The table below gives the formation energy, net spin moment per atom, density and mean nearest-neighbour distance of 8 crystals that contain titanium, calculated with r2SCAN in VASP.

<table>
<tr><th>crystal</th><th>structure</th><th>formation energy (eV/atom)</th><th>net moment per atom (μB)</th><th>density (g/cm³)</th><th>mean nearest-neighbour distance (Å)</th></tr>
<tr><td>Ti2FeRuO6</td><td>Cm</td><td>-2.176</td><td>0.40</td><td>4.10</td><td>1.8703</td></tr>
<tr><td>Ti2CrSiC4</td><td>P3m1</td><td>-0.128</td><td>0.25</td><td>3.90</td><td>1.9446</td></tr>
<tr><td>HfTi2WO8</td><td>Imm2</td><td>-3.115</td><td>0.17</td><td>7.23</td><td>1.9800</td></tr>
<tr><td>BaTiFe2O6</td><td>R3</td><td>-2.436</td><td>0.00</td><td>5.54</td><td>2.0118</td></tr>
<tr><td>HfTiCrN3</td><td>Imm2</td><td>-1.581</td><td>0.38</td><td>8.71</td><td>2.1205</td></tr>
<tr><td>TiN</td><td>WC type</td><td>-1.636</td><td>0.38</td><td>5.23</td><td>2.1511</td></tr>
<tr><td>TiV3Co8</td><td>P-4m2</td><td>-0.058</td><td>1.25</td><td>7.77</td><td>2.4501</td></tr>
<tr><td>Ti2AlCu</td><td>P4/mmm</td><td>-0.252</td><td>0.44</td><td>5.13</td><td>2.7328</td></tr>
</table>

- As a rule, the crystals with a higher formation energy also have a larger net spin moment per atom, though the rule is not strict.
- Ti2CrSiC4 and Ti2FeRuO6 run against this: Ti2CrSiC4 has the higher formation energy (-0.128 eV/atom against -2.176 eV/atom), yet its net spin moment per atom is smaller (0.25 μB against 0.40 μB).
- It helps to group the crystals. Those that contain oxygen, 3 in all, have a mean net spin moment per atom of 0.19 μB, while the others come to 0.54 μB.